For 14 films with (10-10) faces we calculated the density of states near the Fermi level and work function with r2SCAN, using VASP. The results are collected in the table below. The structures used here were first relaxed with PBEsol. The tabulated values were then calculated on those fixed structures.

\begin{tabular}{lrrrr}
\hline
crystal & crystal structure & film & DOS within 0.2 eV of the Fermi level (states/eV per atom) & work function (eV) \\
\hline
La(10-10) & hcp & 9.5 Å & 1.7 & 3.085 \\
ZrRu2(10-10) & P6\_3/mmc & 8.9 Å & 1.3 & 3.887 \\
Tc(10-10) & hcp & 7.1 Å & 1.1 & 4.482 \\
Re(10-10) & hcp & 11.9 Å & 0.8 & 4.695 \\
TiWGe(10-10) & P-62m & 12.1 Å & 0.7 & 4.307 \\
ZrRuP(10-10) & P-62m & 11.1 Å & 0.6 & 3.499 \\
Al3CoNi2(10-10) & P-3m1 & 7.0 Å & 0.6 & 4.477 \\
Ni2P(10-10) & P-62m & 15.1 Å & 0.5 & 5.016 \\
V2WC3(10-10) & P-62c & 8.5 Å & 0.5 & 4.124 \\
LiAuSn2(10-10) & P-3m1 & 3.8 Å & 0.4 & 4.305 \\
Zr2HfCN2(10-10) & P-3m1 & 8.4 Å & 0.3 & 3.627 \\
CrTe(10-10) & NiAs type & 14.0 Å & 0.3 & 4.629 \\
ZrHfN2(10-10) & R-3m & 4.6 Å & 0.3 & 3.834 \\
Ba2TiMnSe6(10-10) & P-3m1 & 6.0 Å & 0.3 & 4.091 \\
\hline
\end{tabular}

Comparing the density of states near the Fermi level column with the work function column, we find no clear pattern between the two.